Worked example: formation energy, volume per atom and minimum direct gap of crystals of space group C2/m that contain oxygen

Below you will find 12 crystals of space group C2/m that contain oxygen, together with their formation energy, volume per atom and minimum direct gap. These numbers were calculated using the unnamed plane-wave code and r2SCAN+D3(BJ)-ATM. Bear in mind that the mean atomic mass needs no calculation of this kind, since it comes straight from the formula.

| crystal | formation energy (eV/atom) | volume per atom (Å³) | mean atomic mass (u) | minimum direct gap (eV) |
|---|---|---|---|---|
| H4C9N2O | -0.070 | 9.67 | 9.8 | 1.787 |
| MgZnH4O4 | -1.585 | 7.92 | 15.8 | 4.049 |
| V2O5 | -2.299 | 11.80 | 26.0 | 1.792 |
| SrCa4O5 | -3.214 | 14.32 | 32.8 | 4.349 |
| Ga2O3 | -2.116 | 10.44 | 37.5 | 3.101 |
| Na2LiRh3O6 | -1.391 | 10.25 | 38.1 | 1.875 |
| TaAlO4 | -3.214 | 11.69 | 45.3 | 4.992 |
| ScIn2Cu3O6 | -1.742 | 13.29 | 46.8 | 1.419 |
| GaInCu2O4 | -1.400 | 12.18 | 47.0 | 1.057 |
| GaInAg2O4 | -1.320 | 13.23 | 58.0 | 1.300 |
| Ba2TaBiO6 | -2.808 | 15.66 | 76.1 | 2.870 |
| GaInAu2O4 | -1.241 | 13.25 | 80.3 | 0.458 |

The largest minimum direct gap in this table is that of TaAlO4, 4.992 eV, while the smallest is that of GaInAu2O4, 0.458 eV. The minimum direct gap and the formation energy tend to move in opposite directions in this table, although not without exception. Compared with GaInCu2O4, H4C9N2O has the larger minimum direct gap (1.787 eV against 1.057 eV), yet its formation energy of -0.070 eV/atom is higher than the -1.400 eV/atom of GaInCu2O4. For GaInCu2O4 1.057 eV, GaInAg2O4 1.300 eV, GaInAu2O4 0.458 eV, where a single element moves down its group, the minimum direct gap does not rise or fall consistently. Bear in mind that these calculations cannot show whether every one of these crystals can be made. Some of them exist only on paper.